## Computed mean nearest-neighbour distance, minimum direct gap and density of selected crystals that contain oxygen

The table lists the mean nearest-neighbour distance, minimum direct gap and density of 9 crystals that contain oxygen, as calculated at the r2SCAN level with VASP 6.6.1.

```
crystal    structure  mean nearest-neighbour distance (Å)  minimum direct gap (eV)  density (g/cm³)
LiHC2O2          P-1                                1.318                    3.679             1.83
Ba2MgWO6       Fm-3m                                2.144                    3.331             7.15
CsAu3O2        P-3m1                                2.324                    2.320             8.02
NbInO4          P2/c                                1.955                    3.869             6.20
K2SrC2O6        R-3m                                1.689                    4.509             2.89
La2O3          P-3m1                                2.435                    4.363             6.61
TiSiO4         P-3m1                                1.686                    3.726             1.92
SrCaZr2O6      Fm-3m                                2.238                    3.874             4.78
NaSiNO           R3m                                1.772                    0.264             2.06
```

Where the mean nearest-neighbour distance is larger, the density is mostly higher too. A departure from this tendency is seen for La2O3 and Ba2MgWO6. Although the mean nearest-neighbour distance of La2O3 (2.435 Å) is larger than that of Ba2MgWO6 (2.144 Å), its density is lower, at 6.61 g/cm³ against 7.15 g/cm³. The highest density in the table is found for CsAu3O2 (8.02 g/cm³), and the lowest for LiHC2O2 (1.83 g/cm³).